Minimum direct gap and formation energy calculated for crystals of space group P-3m1

Using GPAW 26.7.0 with PBE, we computed the minimum direct gap and formation energy of 16 crystals of space group P-3m1. The results are listed in the table. The mean atomic mass in the table was not a result of the calculations but followed directly from the formula of each crystal.

```
crystal     minimum direct gap (eV)  mean atomic mass (u)  formation energy (eV/atom)
Al2GaF9                        6.01                    25                       -3.17
Sr3Zr2HfO9                     3.66                    51                       -3.27
TiSiO4                         3.28                    23                       -2.78
Ba3Nb2CdO9                     3.14                    57                       -2.68
BaNa2S2                        2.92                    49                       -1.49
CaNb2Pb3O9                     2.77                    66                       -2.12
CsCu3S2                        1.90                    65                       -0.56
Ca2HN                          1.82                    24                       -0.69
SiCO4                          1.62                    17                       -1.31
AlInCu2S4                      1.27                    50                       -0.53
Ba4HgSnS6                      1.18                    88                       -1.43
Rb2PtC2                        1.12                    78                       -0.12
SrTiAl2O6                      0.92                    29                       -2.71
Cs2ZrWCl6                      0.41                    75                       -1.37
Sn2PbTe3                       0.27                   138                       -0.32
Sr2ZrGeS6                      0.15                    53                       -1.29
```

The formation energy ranged from -3.27 eV/atom for Sr3Zr2HfO9 to -0.12 eV/atom for Rb2PtC2. I found that a higher formation energy usually went together with a smaller minimum direct gap. An exception to this was CsCu3S2: its formation energy (-0.56 eV/atom) was higher than that of SrTiAl2O6 (-2.71 eV/atom), but its minimum direct gap (1.90 eV) was larger than that of SrTiAl2O6 (0.92 eV). AlInCu2S4 and Cs2ZrWCl6 likewise went against the tendency. In our results AlInCu2S4 showed the higher formation energy (-0.53 eV/atom versus -1.37 eV/atom) together with a larger minimum direct gap (1.27 eV versus 0.41 eV). Averaged over the 6 crystals that contain oxygen, the formation energy was -2.48 eV/atom. For the other crystals it was -1.10 eV/atom.